**Films with (001) faces that contain iridium: mean nearest-neighbour distance and surface energy**

The table below lists the mean nearest-neighbour distance and surface energy of 9 films with (001) faces that contain iridium, all calculated with MACE-MPA-0 in MACE.

```json
[
  {"crystal": "IrWO4(001)", "crystal structure": "P2_1/c", "film": "5.2 Å", "mean nearest-neighbour distance (Å)": 1.87, "surface energy (J/m²)": 1.0},
  {"crystal": "Ba2IrO4(001)", "crystal structure": "I4/mmm", "film": "13.2 Å", "mean nearest-neighbour distance (Å)": 2.25, "surface energy (J/m²)": 0.4},
  {"crystal": "CoIrSi2(001)", "crystal structure": "P2_1", "film": "13.9 Å", "mean nearest-neighbour distance (Å)": 2.36, "surface energy (J/m²)": 1.7},
  {"crystal": "IrSi(001)", "crystal structure": "Pnma", "film": "12.5 Å", "mean nearest-neighbour distance (Å)": 2.40, "surface energy (J/m²)": 2.1},
  {"crystal": "PtIrSi2(001)", "crystal structure": "P2_1/m", "film": "12.2 Å", "mean nearest-neighbour distance (Å)": 2.42, "surface energy (J/m²)": 1.7},
  {"crystal": "CoIr(001)", "crystal structure": "C2/m", "film": "12.9 Å", "mean nearest-neighbour distance (Å)": 2.54, "surface energy (J/m²)": 2.7},
  {"crystal": "Pt4Ir(001)", "crystal structure": "I4/m", "film": "3.9 Å", "mean nearest-neighbour distance (Å)": 2.63, "surface energy (J/m²)": 2.0},
  {"crystal": "PtIr3(001)", "crystal structure": "Pmmn", "film": "10.9 Å", "mean nearest-neighbour distance (Å)": 2.65, "surface energy (J/m²)": 3.0},
  {"crystal": "Ir(001)", "crystal structure": "fcc", "film": "11.5 Å", "mean nearest-neighbour distance (Å)": 2.67, "surface energy (J/m²)": 2.8}
]
```

The mean nearest-neighbour distance is largest for Ir(001) (2.67 Å) and smallest for IrWO4(001) (1.87 Å). There is a general tendency in the table for a larger mean nearest-neighbour distance to go with a higher surface energy, although it does not hold for every pair. Compare Ba2IrO4(001) and IrWO4(001). Although Ba2IrO4(001) has the larger mean nearest-neighbour distance (2.25 Å, with 1.87 Å for IrWO4(001)), its surface energy is lower, at 0.4 J/m² against 1.0 J/m².